The table below holds the formation energy and density of states near the Fermi level of 12 crystals that contain silver, obtained from PBE calculations performed in VASP. The mean atomic mass requires no calculation, as the formula determines it.

```
crystal,formation energy (eV/atom),DOS within 0.2 eV of the Fermi level (states/eV per atom),mean atomic mass (u)
In2AgS4 (I4/mmm),0.0939,0.755,66.5
AgGeF6 (P-1),-1.8946,0.626,36.8
LiAgCl3 (R3c),-0.9350,0.534,44.2
Ca2Ga3Ag3 (Pm),-0.3015,0.473,76.6
InAg (CsCl type),0.0401,0.406,111.3
Zn4GaAgOs2 (R-3m),0.2775,0.369,102.4
Li2NiAg4Pt (R-3m),-0.0974,0.362,87.4
Li3Ag5 (P3m1),-0.0854,0.331,70.0
LiTlAg2 (I4/mmm),-0.0977,0.316,106.8
AlCu2Ag2 (Immm),0.0126,0.283,74.0
AgAu4 (Immm),-0.0333,0.261,179.2
CaAg4Bi2 (R-3m),-0.1877,0.178,127.1
```

In most cases, the density of states near the Fermi level is lower where the mean atomic mass is higher. Compared with AlCu2Ag2, InAg has a higher mean atomic mass, 111.3 u against 74.0 u, and nevertheless a higher density of states near the Fermi level, 0.406 states/eV per atom against 0.283 states/eV per atom. At the extremes of density of states near the Fermi level lie In2AgS4, with 0.755 states/eV per atom, and CaAg4Bi2, with 0.178 states/eV per atom.